Crystals with the zinc-blende structure: calculated longitudinal speed of sound, shear modulus, transverse speed of sound and Fermi velocity

The longitudinal speed of sound, shear modulus, transverse speed of sound and Fermi velocity of 15 crystals with the zinc-blende structure were calculated with PBEsol, using VASP, and are collected in the table.

```
crystal  longitudinal speed of sound (km/s)  shear modulus (GPa)  transverse speed of sound (km/s)  mean Fermi velocity (×10⁵ m/s)
NiSe                                   4.30                   11                             1.327                           5.483
CuS                                    5.00                   15                             1.813                           5.093
NiO                                    5.71                   21                             1.920                           2.684
AgS                                    3.84                    5                             0.940                           4.959
CuTe                                   3.38                    7                             1.020                           6.431
MnSe                                   3.51                   12                             1.621                           2.148
WC                                     4.95                   26                             1.418                           4.667
TiN                                    8.69                   85                             4.409                           5.109
AuS                                    3.35                    7                             0.884                           5.616
CoN                                    7.33                   55                             2.888                           5.063
MnTe                                   2.99                    9                             1.378                           2.007
NiN                                    6.68                   30                             2.188                           4.951
FeN                                    8.01                   77                             3.500                           3.713
HfN                                    5.42                   88                             2.816                           7.499
NiS                                    5.53                   19                             1.960                           5.316
```

The lowest Fermi velocity in the table is that of MnTe (2.007 ×10⁵ m/s), and the highest Fermi velocity is that of HfN (7.499 ×10⁵ m/s). Sorting the crystals by transverse speed of sound does not produce any clear ordering in Fermi velocity. Along CuS 5.093 ×10⁵ m/s, AgS 4.959 ×10⁵ m/s, AuS 5.616 ×10⁵ m/s, where one element descends its group in the periodic table, the Fermi velocity shows no uniform direction.